**Crystals of space group P-3m1: calculated minimum direct gaps**

I calculated minimum direct gaps for 13 crystals of space group P-3m1 with HSE06, using VASP. The results are collected in the table below. All structures used here had first been relaxed with PBE. I derived the mean atomic mass from each formula. It is not a calculated result.

| crystal | minimum direct gap (eV) | mean atomic mass (u) |
|---|---|---|
| Sc2O3 | 5.539 | 28 |
| K3Cr2AgO8 | 3.669 | 33 |
| SrMg2N2 | 2.760 | 33 |
| NaLiNb2O4 | 2.392 | 35 |
| Al2InN3 | 3.922 | 35 |
| LaYSc2O6 | 4.899 | 41 |
| Rb2SnF6 | 7.572 | 45 |
| Y2O3 | 5.906 | 45 |
| Ga2InN3 | 2.229 | 49 |
| LaYO3 | 5.554 | 55 |
| SiGe3 | 0.830 | 61 |
| La2O3 | 5.533 | 65 |
| YbMg2Bi2 | 0.904 | 128 |

The largest minimum direct gap in the table belongs to Rb2SnF6 (7.572 eV), the smallest to SiGe3 (0.830 eV). In this table, knowing the mean atomic mass of a crystal tells me little about its minimum direct gap. For the 3 crystals that contain yttrium, the minimum direct gap averages 5.453 eV. For all other crystals in the table it averages 3.535 eV.